Quantum ESPRESSO 7.5 calculations at the AM05 level gave the net spin moments per atom of the 16 crystals of space group P4/mmm listed here. Structure relaxation was done separately, with PBEsol. Unlike the other columns, the mean atomic mass follows directly from the formula.

<table>
<tr><th>crystal</th><th>mean atomic mass (u)</th><th>net moment per atom (μB)</th></tr>
<tr><td>NbCrCN</td><td>42.73</td><td>0.000</td></tr>
<tr><td>Al6CoPtRh4</td><td>68.96</td><td>0.007</td></tr>
<tr><td>La2NiSnO6</td><td>55.12</td><td>0.043</td></tr>
<tr><td>La2NiGeO6</td><td>50.51</td><td>0.052</td></tr>
<tr><td>AlGaNi6</td><td>56.11</td><td>0.150</td></tr>
<tr><td>CoNiH2</td><td>29.91</td><td>0.320</td></tr>
<tr><td>TaFePb2O6</td><td>74.72</td><td>0.388</td></tr>
<tr><td>MgCoO2</td><td>28.81</td><td>0.390</td></tr>
<tr><td>MgCrO2</td><td>27.07</td><td>0.506</td></tr>
<tr><td>NiPt</td><td>126.89</td><td>0.535</td></tr>
<tr><td>CdCoO2</td><td>50.84</td><td>0.751</td></tr>
<tr><td>Mn4Al5Ni</td><td>41.34</td><td>0.885</td></tr>
<tr><td>Mn4Al5Co</td><td>41.36</td><td>0.901</td></tr>
<tr><td>CoPt</td><td>127.01</td><td>1.138</td></tr>
<tr><td>FePt</td><td>125.46</td><td>1.625</td></tr>
<tr><td>Fe9CoPd2</td><td>64.53</td><td>2.232</td></tr>
</table>

There is no evident relation between mean atomic mass and net spin moment per atom in these data. The net spin moment per atom averages 1.415 μB over the 3 crystals that contain iron and 0.437 μB over all others. For NiPt and FePt, the mean atomic mass is close (126.89 u, 125.46 u), while the net spin moment per atom is not (0.535 μB, 1.625 μB). The net spin moment per atom is largest for Fe9CoPd2 (2.232 μB) and smallest for NbCrCN (0.000 μB).